Listed below are 8 crystals of three elements together with their maximum atomic spin moment and density of states near the Fermi level. All values were calculated with PW91 using FLEUR. Prior to these calculations, the structures were relaxed with PBEsol.

| crystal | max. spin moment of an atom (μB) | DOS within 0.2 eV of the Fermi level (states/eV per atom) |
|---|---|---|
| Fe6CoNi (Amm2) | 2.64 | 0.915 |
| FeCo2Ni4 (R-3m) | 2.42 | 1.077 |
| AlCo3Cu4 (P3m1) | 1.66 | 0.586 |
| HfMnSi2 (Pmn2_1) | 1.14 | 0.389 |
| TiMnSi2 (Pmn2_1) | 1.00 | 0.532 |
| Al5CoCu3 (P2/m) | 0.56 | 0.437 |
| Cs2IrCl6 (Fm-3m) | 0.55 | 0.738 |
| FeNi3B4 (Cm) | 0.49 | 0.372 |

When the crystals are compared by maximum atomic spin moment, those with the larger values are mostly found to have a higher density of states near the Fermi level too. An exception is found for HfMnSi2 and Cs2IrCl6: the maximum atomic spin moment of HfMnSi2 is larger (1.14 μB against 0.55 μB), yet its density of states near the Fermi level is lower (0.389 states/eV per atom against 0.738 states/eV per atom). Among the listed crystals, 4 contain cobalt. Their mean maximum atomic spin moment is 1.82 μB, against 0.79 μB for the others.